Exercise on crystals that contain nickel: transverse speed of sound, mean nearest-neighbour distance and shear modulus

We start from 10 crystals that contain nickel. For each of them the table gives the transverse speed of sound, mean nearest-neighbour distance and shear modulus, calculated at the PET-OMat-S level with UPET.

```
crystal              transverse speed of sound (km/s)  mean nearest-neighbour distance (Å)  shear modulus (GPa)
Ni2CuAg3Sn2 (Amm2)                              1.687                                2.741                26.79
Mn2NiAu (P4/mmm)                                2.112                                2.599                47.50
Ti3AlCoNiRh2 (Amm2)                             2.176                                2.603                34.72
Ni2Ir2SiGe (P4mm)                               2.312                                2.357                68.20
Fe2CoNi (R-3m)                                  2.377                                2.510                47.84
Fe2Ni2PdIr3 (Pmm2)                              2.731                                2.599               107.79
V2Ni9W (R3m)                                    2.942                                2.501                85.09
NiPtRu2 (C2/m)                                  2.957                                2.617               122.02
MnFeNi6 (Fm-3m)                                 3.278                                2.508                92.58
Al3Ni2Ru (P4/mmm)                               3.701                                2.527                90.11
```

Compare the transverse speed of sound with the shear modulus: where one is higher, the other is usually higher too. Al3Ni2Ru and Fe2Ni2PdIr3 go against this. The transverse speed of sound is higher for Al3Ni2Ru (3.701 km/s) than for Fe2Ni2PdIr3 (2.731 km/s), whereas the shear modulus of Al3Ni2Ru, 90.11 GPa, is lower than that of Fe2Ni2PdIr3, 107.79 GPa. The transverse speed of sound ranges from 1.687 km/s for Ni2CuAg3Sn2 to 3.701 km/s for Al3Ni2Ru.